## Density, mean nearest-neighbour distance and formation energy of crystals that contain copper

The values below are calculated with r2SCAN in GPAW and cover the density, mean nearest-neighbour distance and formation energy of 17 crystals that contain copper.

```
crystal,density (g/cm³),mean nearest-neighbour distance (Å),formation energy (eV/atom)
CuAg2Sn (P-6m2),9.1,2.7870,0.21
Cu2AgSn (P-6m2),8.2,2.5465,0.21
InCu (R-3m),8.4,2.7639,0.15
GaCuTe2 (I4/mcm),6.5,2.7935,0.12
NiCu2Ag3Sn2 (Pmm2),9.5,2.7159,0.10
Al8CuAg3 (C222),5.0,2.6118,0.04
InCuAg2 (Pmn2_1),9.7,2.8246,0.01
Al3CuAg (Cm),5.5,2.6468,-0.03
CuTe (P6_3/mmc),6.4,2.5317,-0.07
InCuPdBi (P3m1),10.0,2.6916,-0.19
TiGa5Cu2 (I4/mmm),7.5,2.6226,-0.19
Cu2O (Fd-3m),3.2,1.8224,-0.24
ZnCu2SiTe4 (I-42m),5.7,2.5683,-0.24
Al4CuRu (P4/mmm),4.6,2.5156,-0.32
AlGaCuAgTe4 (I-4),5.6,2.6132,-0.37
InCuSeS (I2_12_12_1),5.3,2.3901,-0.61
AlCuSe2 (R3m),4.7,2.3662,-0.66
```

The formation energy mostly increases along with the mean nearest-neighbour distance: a larger mean nearest-neighbour distance usually comes with a higher formation energy. Compared with Cu2AgSn, InCuPdBi has a larger mean nearest-neighbour distance (2.6916 Å against 2.5465 Å) but a lower formation energy (-0.19 eV/atom against 0.21 eV/atom), contrary to the trend. The formation energy separates Cu2AgSn (0.21 eV/atom) clearly from ZnCu2SiTe4 (-0.24 eV/atom), even though their values of mean nearest-neighbour distance are nearly equal at 2.5465 Å and 2.5683 Å. Separating the 3 crystals that contain tin from the rest gives mean values of formation energy of 0.17 eV/atom and -0.19 eV/atom, respectively.